The following table summarises the defect formation energy, maximum shift of a host atom and outward shift of the neighbours obtained so far for 10 point defects in crystals that contain germanium. Every value comes from a calculation with r2SCAN+rVV10, run in VASP 6.6.1.

```
crystal     crystal structure                                                defect  defect formation energy (eV)  max. shift of a host atom (Å)  mean outward shift of neighbours (Å)
ScGe2SbTe5               P3m1                          Sb vacancy, cell of 35 atoms                         1.093                            0.3                                -0.068
ScGeSbSe4                 R3m           Se vacancy (next to 3 Ge), cell of 27 atoms                         2.776                            0.1                                -0.129
Ge2TeSe                   R3m                          Te vacancy, cell of 27 atoms                         2.672                            0.3                                -0.132
GeSb2Te4                  R3m           Te vacancy (next to 3 Sb), cell of 27 atoms                         1.625                            0.2                                -0.097
GeBiSb3Te7               P3m1            Sb vacancy (site 2 of 3), cell of 35 atoms                         1.486                            0.2                                 0.007
GeSnTeS                   R3m                          Te vacancy, cell of 27 atoms                         2.121                            0.7                                -0.041
GeSnO2                 P4/nmm                          Ge vacancy, cell of 31 atoms                         0.837                            0.2                                 0.229
Ge2Bi2Te5               P-3m1           Te vacancy (next to 6 Ge), cell of 35 atoms                         2.583                            0.2                                -0.054
Ge2Sb2Te5               P-3m1                   Sb-on-Ge antisite, cell of 36 atoms                         0.416                            0.1                                 0.081
GeBi2Te4                  R3m  Te vacancy (next to 3 Bi and 3 Ge), cell of 27 atoms                         1.905                            0.2                                -0.087
```

On the whole, crystals with a larger outward shift of the neighbours tend to have a lower defect formation energy, although the trend is not without exceptions. This tendency does not hold everywhere. The Te vacancy in Ge2Bi2Te5 has a larger outward shift of the neighbours than the Te vacancy in GeSb2Te4 (-0.054 Å against -0.097 Å), yet its defect formation energy of 2.583 eV is higher than the 1.625 eV of the Te vacancy in GeSb2Te4. The largest outward shift of the neighbours in the table belongs to the Ge vacancy in GeSnO2 (0.229 Å), and the smallest to the Te vacancy in Ge2TeSe (-0.132 Å).